Each row holds one of 14 cadmium-doped crystals, together with its distance to the site's neighbours and change in volume per atom. The values come from PBEsol calculations run in VASP.

\begin{tabular}{lrrrr}
\hline
crystal & crystal structure & defect & mean distance to neighbours (Å) & change in volume (\%) \\
\hline
LiCoO2 & R-3m & Cd-doped, cell of 28 atoms & 2.210 & 6.795 \\
Al2InN3 & P3m1 & Cd-doped, cell of 36 atoms & 2.229 & 2.299 \\
AlGa2InP4 & I-42m & Cd-doped, cell of 32 atoms & 2.519 & -0.296 \\
Cu2HgSnS4 & I-42m & Cd-doped, cell of 32 atoms & 2.529 & -0.113 \\
Ga5As3P2 & R3m & Cd-doped, cell of 30 atoms & 2.531 & 1.146 \\
GaInAsP & R3m & Cd-doped, cell of 28 atoms & 2.579 & 0.693 \\
AlGa5Sb2As4 & Cm & Cd-doped, cell of 24 atoms & 2.633 & 1.201 \\
AlInSbP & Pmm2 & Cd-doped, cell of 32 atoms & 2.652 & 0.855 \\
In3SbAs2 & Cm & Cd-doped, cell of 24 atoms & 2.658 & -0.476 \\
NbZn3 & Cu3Au type & Cd-doped, cell of 32 atoms & 2.801 & 1.389 \\
In7Pt3 & Im-3m & Cd-doped, cell of 40 atoms & 2.809 & -0.139 \\
Al3Cu2Ir & Cmmm & Cd-doped, cell of 24 atoms & 2.813 & 1.725 \\
TiAl6W & C2/m & Cd-doped, cell of 24 atoms & 2.826 & 1.592 \\
CaHgBi & half-Heusler & Cd-doped, cell of 24 atoms & 3.108 & 0.143 \\
\hline
\end{tabular}

Sorting the entries by distance to the site's neighbours does not put them in any recognisable order of change in volume per atom. The largest distance to the site's neighbours in the table belongs to Cd-doped CaHgBi, at 3.108 Å, and the smallest to Cd-doped LiCoO2, at 2.210 Å. Cd-doped LiCoO2 and Cd-doped Al2InN3 have nearly the same distance to the site's neighbours (2.210 Å and 2.229 Å) but clearly different change in volume per atom: 6.795 % against 2.299 %.